Calculated minimum optical phonon frequency and maximum zone-centre phonon frequency without LO shift of crystals of space group Pmm2

For 16 crystals of space group Pmm2, the minimum optical phonon frequency and maximum zone-centre phonon frequency without LO shift were calculated with rVV10, using the unnamed code. The table collects the results.

| crystal | min. optical phonon at Γ (cm⁻¹) | max. phonon at Γ, no LO shift (cm⁻¹) |
|---|---|---|
| Cd4Te2SeS | 30 | 216.5 |
| Sr2NbBiO6 | -65 | 727.2 |
| Ba2TaBiO6 | 23 | 749.1 |
| TaPb2BiO6 | -128 | 776.5 |
| PtMo3Te8 | 21 | 264.4 |
| GaB3Sb2N2 | -531 | 1335.8 |
| Sr2TaBiO6 | -61 | 747.6 |
| WTe3O12 | -55 | 948.3 |
| Al2In2P3N | 66 | 613.5 |
| GaB3As2N2 | -257 | 1378.3 |
| NbSn2BiO6 | -167 | 820.0 |
| MnFePBr | 95 | 366.7 |
| AlB3As2N2 | -207 | 1339.1 |
| InB3As2N2 | -435 | 1473.1 |
| TaSn2BiO6 | -165 | 812.4 |
| AlGaB2Sb4 | -229 | 635.6 |

Of all entries, InB3As2N2 shows the highest maximum zone-centre phonon frequency without LO shift and Cd4Te2SeS the lowest maximum zone-centre phonon frequency without LO shift. Crystals with a higher maximum zone-centre phonon frequency without LO shift mostly have a lower minimum optical phonon frequency. WTe3O12 and AlGaB2Sb4 go against the tendency. With 948.3 cm⁻¹ against 635.6 cm⁻¹, the maximum zone-centre phonon frequency without LO shift of WTe3O12 is higher, while its minimum optical phonon frequency, -55 cm⁻¹, is higher than that of AlGaB2Sb4, -229 cm⁻¹. The maximum zone-centre phonon frequency without LO shift grows step by step along AlB3As2N2 1339.1 cm⁻¹, GaB3As2N2 1378.3 cm⁻¹, InB3As2N2 1473.1 cm⁻¹, where a single element moves down its group. For GaB3Sb2N2 and AlB3As2N2, the maximum zone-centre phonon frequencies without LO shift almost match at 1335.8 cm⁻¹ and 1339.1 cm⁻¹, yet the minimum optical phonon frequencies are clearly apart, -531 cm⁻¹ against -207 cm⁻¹.

In the phonon table, a negative frequency stands for an imaginary one. An imaginary frequency means the structure is not stable in this form.